# Barium-doped crystals: maximum gap near the Fermi level and substitution energy

Below are 8 barium-doped crystals with their maximum gap near the Fermi level and substitution energy. All values are calculated: r2SCAN, run in GPAW 26.7.0.

\begin{tabular}{lrrrr}
\hline
crystal & crystal structure & defect & max. gap near the Fermi level (eV) & substitution energy (eV) \\
\hline
K4ZnAsP & R3m & Ba-doped, cell of 28 atoms & 1.20 & -0.19 \\
SrSiO3 & cubic perovskite & Ba-doped, cell of 40 atoms & 3.47 & 1.62 \\
SrGa2Te4 & Cccm & Ba-doped, cell of 28 atoms & 0.81 & -0.35 \\
CsRbH2 & P4/mmm & Ba-doped, cell of 32 atoms & 2.81 & 0.90 \\
CsCl & rock salt & Ba-doped, cell of 32 atoms & 5.30 & 0.83 \\
Rb2SnBr6 & Fm-3m & Ba-doped, cell of 36 atoms & 2.40 & -1.81 \\
CsCd4As3 & P4/mmm & Ba-doped, cell of 32 atoms & 0.35 & -0.35 \\
PbF2 & fluorite & Ba-doped, cell of 24 atoms & 5.06 & -4.76 \\
\hline
\end{tabular}

Ba-doped SrSiO3 has the highest substitution energy in the table, 1.62 eV. Ba-doped PbF2 has the lowest, -4.76 eV. The maximum gap near the Fermi level does not track the substitution energy here, as far as I can see.